Films that contain thorium: density of states near the Fermi level and work function

Here are 17 films that contain thorium. For each I give the density of states near the Fermi level and work function as I calculated them at the PBEsol level with the unnamed code.

```
crystal,crystal structure,film,DOS within 0.2 eV of the Fermi level (states/eV per atom),work function (eV)
ThNi2P2(100),P4/nmm,4.1 Å,0.47,4.08
Th2Al(101),I4/mcm,4.5 Å,1.66,3.42
ThCo2As2(100),P4/nmm,8.3 Å,0.73,4.06
Th2CoRu(001),–,"8 Å, Ru at the surface",0.86,3.53
Th4AgAu(101),–,"9 Å, Au at the surface",1.34,3.39
Th3Ge2(101),P4/mbm,3.6 Å,1.46,3.55
Th2CoN3(100),Immm,7.0 Å,0.41,3.30
Th2CoPt(001),–,"8 Å, Pt at the surface",0.73,3.57
Th3La2N5(001),–,"13 Å, La at the surface",0.32,1.82
Th2AlCu3(10-11),–,"10 Å, Al at the surface",0.73,3.48
ThReB4(010),Cmmm,14.3 Å,0.36,3.19
ThCu2Si2(100),I4/mmm,8.2 Å,0.49,4.11
ThB6(311),Pm-3m,4.9 Å,0.33,4.27
Th3B2C3(110),P2/m,13.0 Å,0.37,2.82
ThN(001),rock salt,5.1 Å,1.29,3.28
Th3LaZn2(110),Fmm2,9.7 Å,1.21,3.38
ThPd(001),Pnma,14.5 Å,0.98,3.16
```

ThB6(311) comes out on top in work function at 4.27 eV, while Th3La2N5(001) sits at the bottom with 1.82 eV. As far as I can tell, knowing the density of states near the Fermi level of a crystal in this set tells you little about its work function. Split by whether they contain nitrogen, the crystals give mean work functions of 2.80 eV (those 3) and 3.57 eV (the rest).